For 7 films with (110) faces, the table reports minimum direct gap, electron affinity and ionisation energy as obtained from calculations with PBEsol. These calculations were carried out in Quantum ESPRESSO. All calculations start from structures that had been relaxed with LDA.

```
crystal       crystal structure                    film  minimum direct gap (eV)  electron affinity (eV)  ionisation energy (eV)
SiO2(110)                C222_1                  12.9 Å                     2.38                    4.44                   6.826
In2SbP(110)                   –   9 Å, P at the surface                     0.55                    4.33                   4.872
TiO2(110)              I4_1/amd                   6.6 Å                     2.24                    4.23                   6.474
GaN(110)                      –  8 Å, Ga at the surface                     1.73                    4.12                   5.737
In2SbAs(110)                  –  9 Å, As at the surface                     0.67                    4.07                   4.738
InSb(110)                     –  9 Å, Sb at the surface                     0.86                    3.85                   4.565
KNaH2(110)               P4/mmm                   7.7 Å                     2.89                    1.10                   3.693
```

Where the ionisation energy is higher, the electron affinity is usually larger as well. The trend does not hold for TiO2(110) relative to In2SbP(110). The ionisation energy is higher for TiO2(110) (6.474 eV) than for In2SbP(110) (4.872 eV). The electron affinity of TiO2(110) (4.23 eV) is nonetheless smaller than that of In2SbP(110) (4.33 eV).